The table below lists the lattice parameter c and lattice parameter b of 6 crystals of space group P2_1/m that contain tungsten, all of which were calculated with MACE-MPA-0 in MACE.

```
crystal  c (Å)  b (Å)
WMo      5.252  4.476
TiW      5.319  4.505
NbW      5.388  4.555
TaW      5.354  4.578
NbWSi4   7.947  4.581
WMoO6    6.719  5.406
```

There is a tendency in the table for a larger lattice parameter c to go together with a larger lattice parameter b, even if not every crystal fits it. NbW does not follow this trend, however: its lattice parameter c is larger than that of TaW (5.388 Å against 5.354 Å), yet its lattice parameter b, 4.555 Å, is smaller than the 4.578 Å of TaW. The lattice parameter c ranges from 5.252 Å for WMo, which has the smallest lattice parameter c, up to 7.947 Å for NbWSi4, which has the largest lattice parameter c.